Single layers: ionisation energy, electron affinity and minimum direct gap

The table lists the ionisation energy, electron affinity and minimum direct gap of 12 single layers, calculated with HSEsol in VASP 6.6.1. The crystal structures were relaxed with PBE+D3(BJ) beforehand.

\begin{tabular}{lrrr}
\hline
crystal & ionisation energy (eV) & electron affinity (eV) & minimum direct gap (eV) \\
\hline
MgAl2H8 & 8.67 & 2.795 & 6.046 \\
AuI & 5.57 & 2.958 & 2.909 \\
CuAgI2 & 5.99 & 3.017 & 2.974 \\
GaS & 6.91 & 3.623 & 3.647 \\
Zn2AsBr & 4.72 & 3.834 & 0.885 \\
WMoS4 & 6.27 & 3.880 & 2.390 \\
Sb2Te3 & 5.20 & 3.980 & 1.221 \\
Bi2S2O & 5.39 & 4.154 & 1.231 \\
Sb2TeSe2 & 5.83 & 4.622 & 1.306 \\
TiS3 & 5.88 & 4.780 & 1.102 \\
ZrSe2 & 6.06 & 5.058 & 1.826 \\
SnSe2 & 6.54 & 5.157 & 1.770 \\
\hline
\end{tabular}

A larger minimum direct gap mostly goes with a higher ionisation energy. AuI has a larger minimum direct gap than SnSe2 (2.909 eV against 1.770 eV). Its ionisation energy, at 5.57 eV, is nevertheless lower than the 6.54 eV of SnSe2. Likewise, CuAgI2 does not follow the tendency relative to WMoS4. Its minimum direct gap is larger (2.974 eV against 2.390 eV), and its ionisation energy is nevertheless lower (5.99 eV against 6.27 eV). Of the crystals listed, MgAl2H8 has the largest minimum direct gap, at 6.046 eV, and Zn2AsBr the smallest, at 0.885 eV.